Here we give the volume per atom, Fermi velocity and density of 6 crystals that contain arsenic. The values come from SCAN calculations in GPAW 26.7.0. The calculations do not give the mean atomic mass. We obtain it from the formula.

\begin{tabular}{lrrrrr}
\hline
crystal & structure & volume per atom (Å³) & mean Fermi velocity (×10⁵ m/s) & mean atomic mass (u) & density (g/cm³) \\
\hline
SnAs & rock salt & 23.66 & 15.0 & 96.8 & 6.795 \\
InAs & rock salt & 22.70 & 8.5 & 94.9 & 6.939 \\
GaAs & rock salt & 18.84 & 9.8 & 72.3 & 6.376 \\
AlAs & rock salt & 18.16 & 7.7 & 51.0 & 4.660 \\
AlAs & NiAs type & 18.04 & 7.4 & 51.0 & 4.690 \\
WAs & I4\_1md & 15.85 & 4.6 & 129.4 & 13.557 \\
\hline
\end{tabular}

The Fermi velocity ranges from 4.6 ×10⁵ m/s for WAs to 15.0 ×10⁵ m/s for SnAs. As a rule, the Fermi velocity is higher where the volume per atom is larger. The rule does not always hold. GaAs and InAs are a counterexample. With 22.70 Å³ against 18.84 Å³, InAs has the larger volume per atom. But its Fermi velocity is lower: 8.5 ×10⁵ m/s, against 9.8 ×10⁵ m/s for GaAs. The Fermi velocity shows no steady trend along AlAs (rock salt) 7.7 ×10⁵ m/s, GaAs 9.8 ×10⁵ m/s, InAs 8.5 ×10⁵ m/s, even though only one element changes down a group.